Listed below are the maximum atomic spin moment and density of states near the Fermi level of 9 crystals of space group Fm-3m, as calculated with r2SCAN using the unnamed code. Prior to these calculations, all structures had been relaxed with PBE.

| crystal | max. spin moment of an atom (μB) | DOS within 0.2 eV of the Fermi level (states/eV per atom) |
|---|---|---|
| CoCu3 | 1.9 | 0.4 |
| La2CoSnO6 | 2.5 | 0.6 |
| Ni8CN | 0.8 | 1.3 |
| Sr2MgReO6 | 0.5 | 0.3 |
| Fe3Si | 2.6 | 0.7 |
| Cs2ZnMoF6 | 1.1 | 0.8 |
| Fe8CN | 3.1 | 0.6 |
| Cs2MoCl6 | 1.4 | 0.8 |
| La2TiCoO6 | 2.6 | 0.5 |

Within this set, the densities of states near the Fermi level and maximum atomic spin moments show no evident correlation. Among the crystals in the table, 3 contain oxygen. Their mean density of states near the Fermi level is 0.5 states/eV per atom, while that of the others is 0.8 states/eV per atom. Of the crystals listed, Ni8CN has the highest density of states near the Fermi level (1.3 states/eV per atom) and Sr2MgReO6 the lowest density of states near the Fermi level (0.3 states/eV per atom).